This table holds formation energy, elastic constant C44 and elastic constant C11 of 12 crystals of space group P-4m2. None of it is measured. I calculated everything with PET-OMat-S in UPET.

```
crystal	formation energy (eV/atom)	C44 (GPa)	C11 (GPa)
LiHgSnSb2	-0.0793	7	24
AlAgTe2	-0.3440	21	69
In6Sb5P	-0.1101	26	70
LuMgGa3In3	-0.1921	7	79
Al2GaInSb4	-0.1265	32	79
KLiSnN2	-0.0969	6	121
Sc3Ta3Cd2	0.1504	51	124
V2AgSb3	0.0894	43	125
GaAlP2	-0.5249	62	152
Fe2Co3Pd3	-0.0008	98	158
Ni3Pt3Sn2	-0.3073	64	237
Cd2Co3Ni3C2	0.0538	60	317
```

Sc3Ta3Cd2 has the highest formation energy in the table, 0.1504 eV/atom. GaAlP2 has the lowest, -0.5249 eV/atom. There is no obvious link between the formation energy and the elastic constant C11 in these data. Averaged over the 3 crystals that contain aluminium, the formation energy is -0.3318 eV/atom. For the others it is -0.0548 eV/atom.